Ionisation energy and band gap of films with (010) faces

The table below covers 8 films with (010) faces and gives the ionisation energy and band gap of each. SCAN calculations in VASP 6.6.1 supply every value. We take the crystal structures from relaxations carried out with r2SCAN.

\begin{tabular}{lrrrr}
\hline
crystal & crystal structure & film & ionisation energy (eV) & band gap (eV) \\
\hline
Cd2HgTe2S(010) & Imm2 & 4.5 Å & 5.4 & 1.590 \\
ZrHfTi2O8(010) & Imm2 & 10.1 Å & 7.4 & 2.101 \\
Ag4TeSe(010) & Pc & 8.7 Å & 5.0 & 0.729 \\
Ga2InAs3(010) & Imm2 & 6.2 Å & 5.2 & 0.310 \\
Ag2SO4(010) & Fddd & 14.2 Å & 6.4 & 1.587 \\
Al2Se3(010) & Cc & 13.4 Å & 6.3 & 2.383 \\
V2CdO6(010) & C2/m & 3.6 Å & 7.6 & 2.874 \\
RbAuI3(010) & C2/m & 11.8 Å & 6.2 & 1.114 \\
\hline
\end{tabular}

A higher ionisation energy generally goes with a larger band gap in this table. ZrHfTi2O8(010) and Al2Se3(010) run against this tendency: ZrHfTi2O8(010) has the higher ionisation energy (7.4 eV against 6.3 eV), yet its band gap is smaller (2.101 eV against 2.383 eV). At 7.6 eV, the ionisation energy of V2CdO6(010) is the highest in the table. Ag4TeSe(010) sits at the other end with 5.0 eV. The 3 crystals that contain oxygen have a mean ionisation energy of 7.1 eV. The others average 5.6 eV.